Table of density and volume per atom for crystals of space group R-3m that contain tellurium

Calculations with PBE in Quantum ESPRESSO 7.5 supplied the density and volume per atom of the 18 crystals of space group R-3m that contain tellurium shown in the table. The mean atomic mass is determined by the formula and is independent of the calculations.

| crystal | density (g/cm³) | mean atomic mass (u) | volume per atom (Å³) |
|---|---|---|---|
| MgTe2 | 4.603 | 93.2 | 33.6 |
| LiAlTe2 | 4.853 | 72.3 | 24.7 |
| Sr2TeO | 5.022 | 79.7 | 26.4 |
| Ga2TeS | 5.637 | 74.8 | 22.0 |
| AlInTe2 | 5.666 | 99.3 | 29.1 |
| Sn2TeSe | 6.123 | 111.0 | 30.1 |
| In2PTe | 6.313 | 97.1 | 25.5 |
| AlCuTe2 | 6.316 | 86.4 | 22.7 |
| AlAgTe2 | 6.457 | 97.5 | 25.1 |
| GeSb2Te4 | 6.461 | 118.1 | 30.3 |
| MnCdTe2 | 6.625 | 105.6 | 26.5 |
| Zn7Te6Se | 6.646 | 93.0 | 23.2 |
| Cd7Te6Se | 6.906 | 116.5 | 28.0 |
| GeBi2Te2S2 | 6.949 | 115.7 | 27.6 |
| MnCuTe2 | 6.970 | 93.4 | 22.3 |
| SnPbTe2 | 7.088 | 145.3 | 34.0 |
| Pb5TeS4 | 7.513 | 129.2 | 28.6 |
| Hg4Te3Se | 9.435 | 158.0 | 27.8 |

- Of all entries, the largest volume per atom belongs to SnPbTe2 (34.0 Å³) and the smallest volume per atom to Ga2TeS (22.0 Å³).
- On the whole, the mean atomic mass increases with the volume per atom, though the trend admits exceptions.
- One departure from the trend concerns MgTe2 and GeBi2Te2S2. The volume per atom is 33.6 Å³ for MgTe2 and 27.6 Å³ for GeBi2Te2S2, while the mean atomic mass is 93.2 u and 115.7 u respectively, so the mean atomic mass of MgTe2 is lower.
- Likewise, Sr2TeO and MnCuTe2 do not follow the pattern. With 26.4 Å³, Sr2TeO has the larger volume per atom of the two, compared with 22.3 Å³ for MnCuTe2, yet the mean atomic mass of Sr2TeO (79.7 u) is lower than that of MnCuTe2 (93.4 u).
- A close match in volume per atom between Cd7Te6Se (28.0 Å³) and Hg4Te3Se (27.8 Å³) does not extend to the mean atomic mass, which is 116.5 u and 158.0 u respectively.